This table covers 11 crystals of space group Pnma. The columns give density and minimum direct gap, calculated with PBEsol+D3 using SIESTA 5.4.2.

```
crystal	density (g/cm³)	minimum direct gap (eV)
CaF2	3.6	7.85
NaMgF3	3.0	6.77
BaBr2	5.1	4.39
Li2S	1.9	3.91
BaI2	5.4	3.49
SbOF	5.6	3.25
BiIO	8.0	2.11
BiSBr	7.0	1.79
BiSCl	6.4	1.64
BiSI	7.2	1.57
Sb2Se3	6.1	0.80
```

- Where the density is higher, the minimum direct gap is usually smaller.
- The tendency does not hold for BiIO and Sb2Se3. BiIO has a higher density (8.0 g/cm³ vs. 6.1 g/cm³). Its minimum direct gap is nonetheless larger (2.11 eV vs. 0.80 eV).
- The largest minimum direct gap belongs to CaF2. The smallest belongs to Sb2Se3.
- In the series BiSCl 1.64 eV, BiSBr 1.79 eV, BiSI 1.57 eV, one element moves down a group. The minimum direct gap does not change in one direction throughout.
- Averaged over the 3 crystals that contain fluorine, the minimum direct gap is 5.96 eV. The remaining crystals give 2.46 eV.